**Table of outward shift of the neighbours and maximum shift of a host atom: titanium vacancies**

I ran MEAM calculations in LAMMPS for 11 titanium vacancies and collected their outward shift of the neighbours and maximum shift of a host atom in the table below.

\begin{tabular}{lrrrr}
\hline
crystal & crystal structure & defect & mean outward shift of neighbours (Å) & max. shift of a host atom (Å) \\
\hline
TiAlNi2 & Heusler & Ti vacancy, cell of 31 atoms & -0.28 & 0.279 \\
Ti4Al11Ni & P4mm & Ti vacancy (site 3 of 4), cell of 31 atoms & -0.10 & 0.173 \\
Ti3Al & P6\_3/mmc & Ti vacancy, cell of 23 atoms & -0.02 & 0.058 \\
TiPt & Pmma & Ti vacancy, cell of 31 atoms & -0.02 & 0.038 \\
TiAlNi6 & P4/mmm & Ti vacancy, cell of 31 atoms & -0.02 & 0.031 \\
TiAl3 & C2/m & Ti vacancy, cell of 23 atoms & -0.01 & 0.073 \\
TiAl2 & Cmmm & Ti vacancy, cell of 35 atoms & -0.01 & 0.045 \\
Ti & fcc & Ti vacancy, cell of 26 atoms & 0.01 & 0.054 \\
TiCo2 & cubic Laves & Ti vacancy, cell of 23 atoms & 0.02 & 0.029 \\
TiN & I4/mmm & Ti vacancy, +3\% biaxial strain in the (001) plane, cell of 31 atoms & 0.10 & 0.137 \\
Ti2Ni & antifluorite & Ti vacancy, cell of 23 atoms & 0.17 & 0.451 \\
\hline
\end{tabular}

The maximum shift of a host atom and the outward shift of the neighbours do not appear to be related in any clear way here. Averaged over the 6 crystals that contain aluminium, the outward shift of the neighbours is -0.07 Å. For the rest it is 0.06 Å. The Ti vacancy in Ti2Ni has the largest outward shift of the neighbours in the table, 0.17 Å, and the Ti vacancy in TiAlNi2 has the smallest outward shift of the neighbours, -0.28 Å.